# Crystals that contain hydrogen: band gap, bulk modulus and mean nearest-neighbour distance

The table below lists the band gap, bulk modulus and mean nearest-neighbour distance of 9 crystals that contain hydrogen, all calculated with PBE in GPAW.

```
crystal              band gap (eV)  bulk modulus (GPa)  mean nearest-neighbour distance (Å)
NbH2 (fluorite)               0.00              180.87                                1.970
Zr3TiH8 (I4/mmm)              0.00              132.13                                1.995
Lu3TiH8 (Pm-3m)               0.00              100.28                                2.019
CaReH9 (P6_3/mmc)             3.24               41.66                                1.765
YH3 (ReO3 type)               2.54               35.65                                2.123
KNa3H4 (Pm-3m)                2.96               20.02                                2.547
K3NaH4 (Pm-3m)                2.23               15.81                                2.750
Cs2HF (R-3m)                  3.20               14.92                                3.109
CsRb3H2Br2 (I4/mmm)           2.79               11.28                                3.377
```

There is a rough inverse trend. A higher bulk modulus usually comes with a smaller mean nearest-neighbour distance. This does not hold for Zr3TiH8 and CaReH9, though: the bulk modulus of Zr3TiH8 is higher (132.13 GPa compared with 41.66 GPa), yet its mean nearest-neighbour distance is larger than that of CaReH9 (1.995 Å compared with 1.765 Å).